Comparing maximum atomic spin moments across crystals that contain cobalt

Here we have calculated the maximum atomic spin moments for 12 crystals that contain cobalt, using PBEsol as the method and FLEUR MaX-R8.1 as the program, and collected the results in a table. For these calculations we started from crystal structures that had been relaxed with PBE. One column needs no calculation at all: the mean atomic mass comes straight from the formula of each crystal.

\begin{tabular}{lrrr}
\hline
crystal & structure & max. spin moment of an atom (μB) & mean atomic mass (u) \\
\hline
CoSn & NiAs type & 0.9 & 88.82 \\
Co3Pd2 & R-3m & 2.0 & 77.93 \\
Co3Rh & Cmmm & 1.9 & 69.93 \\
TiCo2Sn & Heusler & 1.1 & 71.11 \\
GaFe2Co3 & P4/mmm & 2.8 & 59.70 \\
Fe2Co21B6 & Fm-3m & 2.8 & 48.76 \\
CoRh & Imma & 1.8 & 80.92 \\
Al4CoNi2Pt & I4/mmm & 0.7 & 59.92 \\
TiAlCo2 & P4/mmm & 0.5 & 48.18 \\
Co2NiRu & P-6m2 & 1.5 & 69.41 \\
FeCo3 & Pmm2 & 2.5 & 58.16 \\
MnCoPdPt & P4mm & 3.2 & 103.84 \\
\hline
\end{tabular}

For these crystals, the mean atomic mass varies without any clear link to the maximum atomic spin moment. Averaged over the 3 crystals that contain iron, the maximum atomic spin moment is 2.7 μB. For all the other crystals, the average is 1.5 μB.